## Calculated values: elastic constant C13, Young's modulus, volume per atom and density of crystals that contain gold

For 13 crystals that contain gold, the elastic constant C13, Young's modulus, volume per atom and density given below were calculated with PET-OMat-S using UPET 0.3.1.

```
crystal     structure  C13 (GPa)  Young's modulus (GPa)  volume per atom (Å³)  density (g/cm³)
K6InAuS4          R-3       9.50                   16.4                  35.1            2.662
Mg6AgAu        P4/mmm      43.83                   54.5                  19.8            4.718
GaIn2AuSb4        R3m      31.09                   31.8                  33.1            6.161
ScAuO2           R-3m     101.07                   97.1                  14.2            8.012
Al3AuRu2       P4/mmm      92.14                  221.2                  14.4            9.253
In2CuAu         P-3m1      50.55                   39.2                  21.3            9.553
In2NiAgAu        P3m1      58.23                   53.3                  19.6           10.059
CoAuSn2            R3      71.34                   77.9                  20.2           10.148
V2FeAu         P4/mmm     138.43                   89.7                  14.0           10.509
In2AgAuPd2      P-6m2      52.54                   37.5                  18.3           11.282
In2Ag3Au3       P-6m2      74.32                   57.2                  18.9           12.568
InCuAu2        I4/mmm      99.41                   36.1                  17.4           13.646
FeNiAu2        P4/mmm     140.50                   98.5                  14.8           14.277
```

In most pairs of crystals, the one whose volume per atom is larger has the lower elastic constant C13. Take CoAuSn2 and In2AgAuPd2. The volume per atom of CoAuSn2 is larger, 20.2 Å³ against 18.3 Å³, but its elastic constant C13, 71.34 GPa, is higher than that of In2AgAuPd2, 52.54 GPa.

The tendency is also broken by FeNiAu2 and ScAuO2, since the larger volume per atom belongs to FeNiAu2 (14.8 Å³, against 14.2 Å³ for ScAuO2) while FeNiAu2 has the higher elastic constant C13 (140.50 GPa, against 101.07 GPa). The elastic constant C13 ranges from 9.50 GPa for K6InAuS4 to 140.50 GPa for FeNiAu2.